For 10 crystals that contain silicon, I computed the minimum optical phonon frequency and density with SIESTA 5.4.2 at the optB88-vdW level, and the results are collected in the following table.

| crystal | structure | min. optical phonon at Γ (cm⁻¹) | density (g/cm³) |
|---|---|---|---|
| OsSi | P2_13 | 125.6 | 12.9 |
| IrMoSi | half-Heusler | 238.4 | 10.4 |
| Mg4SiPbO8 | F-43m | 121.3 | 4.9 |
| NbSiC2 | P6_3mc | 81.8 | 4.8 |
| Ti2SiGe | P-6m2 | 173.0 | 4.6 |
| TiSiO4 | Cmmm | 109.2 | 4.1 |
| Mg4SiSnO8 | F-43m | 160.9 | 4.1 |
| Si3Sn | P2_1/m | 23.6 | 3.5 |
| SrSi2 | P4_132 | 54.4 | 3.4 |
| Si3Ge | P2_1/m | 67.8 | 3.0 |

The table shows a general trend of higher densities in crystals with higher minimum optical phonon frequencies. Compared with NbSiC2, Mg4SiSnO8 has a higher minimum optical phonon frequency, 160.9 cm⁻¹ against 81.8 cm⁻¹. Its density, however, is lower: 4.1 g/cm³ for Mg4SiSnO8 and 4.8 g/cm³ for NbSiC2. The minimum optical phonon frequency is highest for IrMoSi and lowest for Si3Sn, with values of 238.4 cm⁻¹ and 23.6 cm⁻¹.